## Table of formation energy and volume per atom for crystals that contain silicon

Listed here are 13 crystals that contain silicon together with their formation energy and volume per atom. All values were obtained from MACE-MPA-0 calculations carried out in MACE.

| crystal | structure | formation energy (eV/atom) | volume per atom (Å³) |
|---|---|---|---|
| ZrSiGe2O8 | C2 | -2.41 | 18.1 |
| SiSn3O8 | Cmmm | -2.00 | 11.3 |
| Zr2TiNbSi4 | Pmm2 | -0.52 | 16.7 |
| CoIrSi4 | R-3m | -0.48 | 14.3 |
| Co2NiSi6 | I4/mmm | -0.46 | 13.1 |
| Pd2Pt2SiGe | P-6m2 | -0.39 | 14.9 |
| Ni3PdSiGe | Pmma | -0.39 | 12.6 |
| HfTaSi2 | Pmmn | -0.35 | 16.6 |
| Co2Si | P-62m | -0.35 | 11.1 |
| Ru2Si | P-62m | -0.28 | 13.5 |
| HfSi4Ge2C3 | P3m1 | -0.04 | 14.1 |
| Si4GeSn3 | P-43m | 0.13 | 26.0 |
| Cd2CuAuSi2 | F222 | 0.18 | 17.9 |

Within this set, the volume per atom does not follow the formation energy in any recognizable way. Among these crystals, Si4GeSn3 shows the largest volume per atom (26.0 Å³), while Co2Si shows the smallest (11.1 Å³).